For 9 crystals of two elements, the formation energy, mean nearest-neighbour distance and density shown below come from calculations with MACE-MPA-0, run in MACE. The mean atomic mass is not a result of the calculations. It follows directly from the chemical formula.

```json
[
  {"crystal": "Au3Sn (Fm-3m)", "formation energy (eV/atom)": -0.04, "mean nearest-neighbour distance (Å)": 2.951, "mean atomic mass (u)": 177.41, "density (g/cm³)": 14.9},
  {"crystal": "HfRh3 (Cu3Au type)", "formation energy (eV/atom)": -0.76, "mean nearest-neighbour distance (Å)": 2.797, "mean atomic mass (u)": 121.81, "density (g/cm³)": 13.1},
  {"crystal": "WMo4 (C2/m)", "formation energy (eV/atom)": 0.00, "mean nearest-neighbour distance (Å)": 2.731, "mean atomic mass (u)": 113.53, "density (g/cm³)": 12.0},
  {"crystal": "Pd5Ge2 (R-3m)", "formation energy (eV/atom)": -0.40, "mean nearest-neighbour distance (Å)": 2.548, "mean atomic mass (u)": 96.77, "density (g/cm³)": 10.2},
  {"crystal": "GaCu (P3m1)", "formation energy (eV/atom)": 0.02, "mean nearest-neighbour distance (Å)": 2.586, "mean atomic mass (u)": 66.63, "density (g/cm³)": 7.6},
  {"crystal": "Ti3Cu4 (I4/mmm)", "formation energy (eV/atom)": -0.13, "mean nearest-neighbour distance (Å)": 2.596, "mean atomic mass (u)": 56.83, "density (g/cm³)": 6.7},
  {"crystal": "Li3Ta (Cu3Au type)", "formation energy (eV/atom)": 0.80, "mean nearest-neighbour distance (Å)": 2.876, "mean atomic mass (u)": 50.44, "density (g/cm³)": 5.0},
  {"crystal": "Al3Cu2 (P-3m1)", "formation energy (eV/atom)": -0.17, "mean nearest-neighbour distance (Å)": 2.472, "mean atomic mass (u)": 41.61, "density (g/cm³)": 4.7},
  {"crystal": "Al2Cu (P4/mmm)", "formation energy (eV/atom)": -0.02, "mean nearest-neighbour distance (Å)": 2.533, "mean atomic mass (u)": 39.17, "density (g/cm³)": 3.9}
]
```

Where the mean nearest-neighbour distance is larger, the mean atomic mass is mostly higher too. Li3Ta and Pd5Ge2 go against this tendency. Li3Ta has the larger mean nearest-neighbour distance (2.876 Å against 2.548 Å), yet its mean atomic mass is lower than that of Pd5Ge2: 50.44 u compared with 96.77 u. Au3Sn tops the list for mean nearest-neighbour distance with 2.951 Å, while Al3Cu2 comes last with 2.472 Å.